The table lists band gap, mean nearest-neighbour distance and effective hole mass for 6 crystals that contain zinc. We compute all values with LDA in CP2K.

\begin{tabular}{lrrr}
\hline
crystal & band gap (eV) & mean nearest-neighbour distance (Å) & hole mass (mₑ) \\
\hline
Zn3Hg2SeS4 (Imm2) & 0.42 & 2.365 & 0.2 \\
ZnSn3O4 (P4mm) & 0.87 & 2.121 & 0.9 \\
Zn3CdSe3S (R3m) & 1.05 & 2.388 & 0.2 \\
Zn6Te5Se (P-4m2) & 1.19 & 2.568 & 0.2 \\
Mg3ZnSe4 (Cm) & 1.88 & 2.491 & 0.4 \\
ZnCdBr2Cl2 (Cm) & 2.87 & 2.522 & 1.0 \\
\hline
\end{tabular}

The mean nearest-neighbour distance is largest for Zn6Te5Se (2.568 Å) and smallest for ZnSn3O4 (2.121 Å). We see a general tendency for a larger band gap to go with a larger mean nearest-neighbour distance. Not every pair follows the pattern. For ZnSn3O4 and Zn3Hg2SeS4, the band gaps are 0.87 eV and 0.42 eV, so ZnSn3O4 has the larger band gap, yet the mean nearest-neighbour distances are 2.121 Å and 2.365 Å, and the mean nearest-neighbour distance of ZnSn3O4 is the smaller one.